For 10 crystals that contain aluminium, we calculated the density of states near the Fermi level, volume per atom and density. The calculations used PBEsol and were carried out in VASP.

```
crystal        structure  DOS within 0.2 eV of the Fermi level (states/eV per atom)  volume per atom (Å³)  density (g/cm³)
Sc4Al3Ru           Im-3m                                                       0.60                18.022            4.168
Al4As3              R-3m                                                       0.29                18.617            4.239
Zn2Al3              Immm                                                       0.35                15.533            4.527
AlB2Sb2P           I-4m2                                                       0.27                18.610            4.805
ZnAlPd      half-Heusler                                                       0.40                16.807            6.546
DyAl           CsCl type                                                       4.85                22.532            6.982
Al3CuPt             P3m1                                                       0.20                15.349            7.347
Al3Pt               Cmmm                                                       0.32                14.945            7.667
Al3CuPt             I4mm                                                       0.30                14.210            7.936
MnAl2FePt4          R-3m                                                       0.78                14.185           13.829
```

- The density is highest for MnAl2FePt4 (13.829 g/cm³) and lowest for Sc4Al3Ru (4.168 g/cm³).
- In most cases, the crystals with the larger volume per atom show the lower density.
- DyAl and Sc4Al3Ru break the pattern. The volume per atom of DyAl, 22.532 Å³, is larger than the 18.022 Å³ of Sc4Al3Ru. Even so, its density is higher: 6.982 g/cm³ against 4.168 g/cm³.
- In DyAl, each atom has more room than in Sc4Al3Ru. Still, DyAl is the denser crystal. Its atoms average 95 u, compared with 45 u for Sc4Al3Ru. The extra mass per atom outweighs the extra volume.
- Among the crystals, 4 contain platinum. Their mean density is 9.195 g/cm³, compared with 5.211 g/cm³ for the others.